This table covers 6 crystals that contain niobium. Its columns give the volume per atom and density, computed with revTPSS using VASP.

| crystal | structure | volume per atom (Å³) | density (g/cm³) |
|---|---|---|---|
| Ta2NbN3 | Cm | 10.87 | 12.648 |
| HfNb7C2N6 | Pmm2 | 11.15 | 8.724 |
| KNaTaNbO6 | F-43m | 12.70 | 5.647 |
| Nb4AlC3 | P6_3/mmc | 12.85 | 7.022 |
| NbFeAs | half-Heusler | 15.09 | 8.202 |
| K3NbO8 | I-42m | 15.79 | 2.965 |

In the table, K3NbO8 has the largest volume per atom. That value is 15.79 Å³. At the other end sits Ta2NbN3, with 10.87 Å³. The density and the volume per atom tend to go opposite ways. A higher density usually comes with a smaller volume per atom. There can be exceptions.

Compare NbFeAs with KNaTaNbO6. The density is 8.202 g/cm³ for NbFeAs and 5.647 g/cm³ for KNaTaNbO6. The volume per atom is 15.09 Å³ for NbFeAs and 12.70 Å³ for KNaTaNbO6. So here the trend breaks, since the volume per atom of NbFeAs is larger. Density is mean atomic mass over volume per atom. NbFeAs has the larger volume per atom. But its mean atomic mass is 74.6 u, against 43.2 u for KNaTaNbO6. That difference is big enough to make NbFeAs denser than KNaTaNbO6.